### Crystals of space group Pm: formation energies

The following table gives formation energies for 12 crystals of space group Pm. These are calculated values, obtained with Quantum ESPRESSO 7.5 at the PBEsol level. Mean atomic masses are taken from the formulae rather than from the calculations.

```
crystal        formation energy (eV/atom)  mean atomic mass (u)
MgZn4Cd3O8                          −1.41                    47
La2C2BrN4Cl                         −1.28                    47
Cd2SeSO6                            −1.10                    43
Ti3Co2NiSi2Ge                       −0.80                    50
Ti7IrSi8                            −0.78                    47
CoNi7Si3Ge                          −0.54                    52
TiWSi2                              −0.46                    72
Si2PbN4                             −0.28                    46
Ga4SbAsP2                           −0.26                    67
InFeH2Se4                           −0.14                    61
TiW3Ge8                             −0.13                    98
GaIn3As2N2                          −0.04                    74
```

A higher formation energy tends to go with a higher mean atomic mass, although not in every case. Compare Si2PbN4 with Ti3Co2NiSi2Ge: formation energy −0.28 eV/atom against −0.80 eV/atom, mean atomic mass 46 u against 50 u. Here the higher formation energy comes with a lower mean atomic mass, contrary to the tendency. Cd2SeSO6 and MgZn4Cd3O8 are a further exception: Cd2SeSO6 has the higher formation energy (−1.10 eV/atom against −1.41 eV/atom), yet its mean atomic mass, at 43 u, is lower than that of MgZn4Cd3O8 at 47 u. The highest formation energy belongs to GaIn3As2N2 (−0.04 eV/atom) and the lowest to MgZn4Cd3O8 (−1.41 eV/atom).